## Calculated density of states near the Fermi level and net spin moment per atom for films that contain tungsten

This table holds calculated density of states near the Fermi level and net spin moment per atom for 10 films that contain tungsten. The method was PBEsol, and the program Quantum ESPRESSO.

```
crystal        crystal structure                     film  DOS within 0.2 eV of the Fermi level (states/eV per atom)  net moment per atom (μB)
Mn2AlW(110)              Heusler                    4.1 Å                                                      0.971                     0.737
Mn2Ni5W3(110)                  –   9 Å, Mn at the surface                                                      0.960                     0.735
MnW(010)                    Cmmm                   10.7 Å                                                      1.044                     0.657
CrWSn4(0001)                   –   10 Å, W at the surface                                                      0.699                     0.494
FeW3(110)                  Fm-3m                    4.4 Å                                                      1.172                     0.393
FeCo2WP2(100)             Pmn2_1                    7.2 Å                                                      1.025                     0.275
AlCoCuW(110)                P4mm                    7.9 Å                                                      0.839                     0.192
Ti2W3(110)                     –  11 Å, Ti at the surface                                                      1.173                     0.144
HfFe2W(110)               P4/mmm                    6.4 Å                                                      0.757                     0.102
Co5W4Si6(110)                  –    9 Å, W at the surface                                                      0.885                     0.067
```

The net spin moment per atom ranges from 0.067 μB for Co5W4Si6(110) to 0.737 μB for Mn2AlW(110). The net spin moment per atom does not follow the density of states near the Fermi level in any evident way here.